This memo collects calculated formation energy and band gap for 8 crystals of space group P3m1. The calculations were run with PBE+rVV10L in VASP 6.6.1.

```
crystal,formation energy (eV/atom),band gap (eV)
PtSnSe4,-0.362,0.000
Nb2Te3Se,-0.532,0.000
Pb2TeSe,-0.309,0.971
PtSnTe4,-0.253,0.000
TaWTe2Se2,-0.400,0.000
PtSnS4,-0.444,0.850
Ga3InTe4,-0.298,0.270
W2TeSe3,-0.401,0.890
```

There is no clear connection between the band gap and the formation energy of these crystals.